### Table of volume per atom and formation energy for crystals of space group Cm that contain selenium

The table below gives the volume per atom and formation energy of 9 crystals of space group Cm that contain selenium, which I calculated with LDA in CP2K 2026.2.

```
crystal,volume per atom (Å³),formation energy (eV/atom)
Sc3AsTe5Se,24.1,-0.92
Zn3Cd3SeS5,21.9,-0.74
Sc2Sb2Te3Se3,26.1,-0.72
Mo4Te4Se3S,22.0,-0.47
Cd3Hg3SeS5,25.1,-0.45
BiSb3Te2Se4,27.9,-0.22
Bi4Te3Se3,29.7,-0.18
Ge4Sn2Te3Se3,25.5,-0.18
Ga2Sb2Te3Se3,26.7,-0.17
```

Where the volume per atom is larger, the formation energy tends to be higher too. The tendency does not hold for Sc2Sb2Te3Se3 and Cd3Hg3SeS5. Although Sc2Sb2Te3Se3 has the larger volume per atom, 26.1 Å³ compared with 25.1 Å³, its formation energy of -0.72 eV/atom is lower than the -0.45 eV/atom of Cd3Hg3SeS5.